This table summarises the density and maximum zone-centre phonon frequency without LO shift of 16 crystals that contain silicon. The values are not measured but were calculated with CHGNet 0.3.0 in the chgnet package.

| crystal | structure | density (g/cm³) | max. phonon at Γ, no LO shift (cm⁻¹) |
|---|---|---|---|
| Si5Ge | P-3m1 | 2.8 | 400.56 |
| Si7Ge | R3 | 2.9 | 355.09 |
| SiC | wurtzite | 3.2 | 665.04 |
| Si3Sn | R3m | 3.5 | 320.15 |
| SiGe | zinc blende | 3.8 | 238.14 |
| Si3Ge5 | P-43m | 4.1 | 213.22 |
| Si3Ge4Sn | Amm2 | 4.3 | 270.94 |
| ZrSiO4 | Cmmm | 4.8 | 864.35 |
| MnSi2 | I4/mcm | 5.0 | 249.86 |
| SiGeO4 | Cmmm | 5.1 | 816.26 |
| InSi | rock salt | 5.5 | 126.48 |
| WSiO5 | Pmma | 6.0 | 979.58 |
| ZrHfSiO6 | P3m1 | 7.1 | 651.67 |
| LaRu3Si2 | P6/mmm | 8.1 | 334.31 |
| RuSi | P2_13 | 8.2 | 233.09 |
| Hf2WSiO8 | P2 | 8.6 | 725.68 |

At the extremes of the table are Hf2WSiO8, whose density of 8.6 g/cm³ is the highest density listed, and Si5Ge, whose density of 2.8 g/cm³ is the lowest density. The table offers no clear connection between the maximum zone-centre phonon frequency without LO shift of a crystal and its density.